### Calculated formation energy, elastic constant C11 and longitudinal speed of sound of crystals of four elements

Each of the 8 crystals of four elements below was calculated with PET-OMAD-S in UPET 0.3.1, and the table gives the resulting formation energy, elastic constant C11 and longitudinal speed of sound.

| crystal | structure | formation energy (eV/atom) | C11 (GPa) | longitudinal speed of sound (km/s) |
|---|---|---|---|---|
| AlCd2AgSe4 | I-42m | -0.57 | 69 | 3.773 |
| ZnCd3TeSe3 | P3m1 | -0.53 | 72 | 3.554 |
| Ga2In2Sb3As | R3m | -0.09 | 76 | 3.661 |
| Mg3Zn3Se5S | P3m1 | -0.94 | 80 | 4.360 |
| ZnBeTeSe | R3m | -0.53 | 110 | 4.435 |
| Al6GaBP8 | P-42m | -0.46 | 135 | 7.624 |
| HfV2SiC4 | P3m1 | -0.01 | 297 | 6.659 |
| Ta3V2WC6 | P-6 | -0.06 | 397 | 6.165 |

The highest elastic constant C11 in the set belongs to Ta3V2WC6 at 397 GPa, the lowest to AlCd2AgSe4 at 69 GPa. Sorting by elastic constant C11 roughly sorts by longitudinal speed of sound as well, in the same direction. One case against the tendency: Ta3V2WC6 has an elastic constant C11 of 397 GPa and Al6GaBP8 one of 135 GPa, but the longitudinal speed of sound of Ta3V2WC6 (6.165 km/s) is lower than that of Al6GaBP8 (7.624 km/s). Taking only the 4 crystals that contain selenium, the mean elastic constant C11 comes to 83 GPa, against 226 GPa for the remaining ones.